Calculated volume per atom, transverse speed of sound and minimum optical phonon frequency of crystals of three elements

Below are 10 crystals of three elements with their volume per atom, transverse speed of sound and minimum optical phonon frequency. All values were calculated with PET-MAD-S 1.6 using UPET.

| crystal | structure | volume per atom (Å³) | transverse speed of sound (km/s) | min. optical phonon at Γ (cm⁻¹) |
|---|---|---|---|---|
| KAgI2 | P-3m1 | 35.187 | 1.229 | 50.38 |
| BaPtPb | P2_13 | 32.442 | 1.097 | 29.37 |
| TiZnBr6 | R-3 | 26.429 | 1.801 | −37.34 |
| Na2Zr3Cl8 | R3m | 23.901 | 2.073 | 83.34 |
| AgAuSn | R3m | 20.396 | 1.159 | 61.25 |
| SrSnO3 | cubic perovskite | 13.399 | 4.022 | 83.81 |
| GaInF6 | R-3 | 12.865 | 2.643 | 137.54 |
| Zr3CN2 | P-3m1 | 12.482 | 4.618 | 129.57 |
| Zr3HfN4 | C2/m | 12.034 | 3.865 | 121.60 |
| Nb2MoN3 | Cmcm | 10.495 | 4.352 | 165.76 |

Crystals with a higher transverse speed of sound mostly have a smaller volume per atom. TiZnBr6 goes against this: its transverse speed of sound is higher than that of AgAuSn (1.801 km/s against 1.159 km/s), yet its volume per atom is larger (26.429 Å³ against 20.396 Å³).

Of all entries, Zr3CN2 has the highest transverse speed of sound, at 4.618 km/s, and BaPtPb the lowest, at 1.097 km/s. Averaged over the 3 crystals that contain nitrogen, the transverse speed of sound is 4.278 km/s. For the remaining crystals it is 2.003 km/s. Where the table gives a negative frequency, read it as imaginary. Such a mode indicates that the structure cannot remain stable in this form.